For 14 crystals that contain germanium I ran PBEsol calculations in CP2K. The table gives the resulting band gaps. I relaxed all crystal structures with PBE before these calculations. The mean atomic mass column comes straight from the formula.

| crystal | band gap (eV) | mean atomic mass (u) |
|---|---|---|
| TaGaGeC (P3m1) | 0.0 | 83.8 |
| FePdSiGe (P2_1) | 0.0 | 65.7 |
| Si2Ge3Sn (P3m1) | 0.0 | 65.5 |
| CoPtSiGe (P2_1) | 0.0 | 88.7 |
| Mo2SiGe (P2_1) | 0.0 | 73.2 |
| FeCoSiGe (P2_1) | 0.0 | 53.9 |
| Sc2GeTe3Se (Imm2) | 0.2 | 89.2 |
| GeSn3O8 (Pmm2) | 0.4 | 46.4 |
| HfGe3O8 (Pmmm) | 1.0 | 43.7 |
| TiGe3O8 (Pmmm) | 1.1 | 32.8 |
| Si4GeC5 (R3m) | 1.5 | 24.5 |
| Li2GeS3 (Cc) | 2.3 | 30.4 |
| GePbB2O6 (R-3) | 3.4 | 39.7 |
| ZrHfGe2O8 (I-4) | 3.8 | 45.2 |

Crystals that contain oxygen (5 of them) show a mean band gap of 1.9 eV. The others show 0.4 eV. A higher mean atomic mass tends to go with a smaller band gap, though not in every case. One exception: Sc2GeTe3Se has a higher mean atomic mass than FePdSiGe, 89.2 u against 65.7 u, but its band gap is larger, 0.2 eV against 0.0 eV.